Density of states near the Fermi level, maximum shift of a host atom and outward shift of the neighbours across point defects in crystals that contain selenium

What follows are the calculated density of states near the Fermi level, maximum shift of a host atom and outward shift of the neighbours of 9 point defects in crystals that contain selenium. The method was PBE+D3(BJ), and the program was VASP.

| crystal | crystal structure | defect | DOS within 0.4 eV of the Fermi level (states/eV per atom) | max. shift of a host atom (Å) | mean outward shift of neighbours (Å) |
|---|---|---|---|---|---|
| YNbSe4 | P-6m2 | Nb vacancy, cell of 23 atoms | 0.756 | 0.1 | 0.09 |
| NbVSe4 | P-6m2 | V vacancy, cell of 23 atoms | 0.704 | 0.1 | −0.01 |
| TaWSeS3 | P3m1 | S-on-W antisite, cell of 24 atoms | 0.513 | 0.1 | 0.07 |
| ZrTeSe | P3m1 | Se vacancy, cell of 26 atoms | 0.381 | 0.3 | 0.29 |
| Pt5Se6S4 | Cm | Pt vacancy (site 4 of 5), cell of 29 atoms | 0.329 | 0.1 | 0.08 |
| TaW3Se4S4 | P3m1 | W vacancy (next to 6 S), cell of 35 atoms | 0.310 | 0.3 | 0.04 |
| Hf2TaSeS5 | P3m1 | Ta-on-Hf antisite (site 2 of 2), cell of 36 atoms | 0.307 | 0.0 | −0.04 |
| ZrTiSe4 | P2/m | Ti-on-Zr antisite, cell of 24 atoms | 0.270 | 0.1 | −0.10 |
| PtSe2 | CdI2 type | Se-on-Pt antisite, −1.5% biaxial strain in the (0001) plane, cell of 27 atoms | 0.261 | 0.1 | 0.12 |

For this set of crystals, the density of states near the Fermi level does not track the outward shift of the neighbours. The density of states near the Fermi level spans a range from 0.261 states/eV per atom for the Se-on-Pt antisite in PtSe2 to 0.756 states/eV per atom for the Nb vacancy in YNbSe4.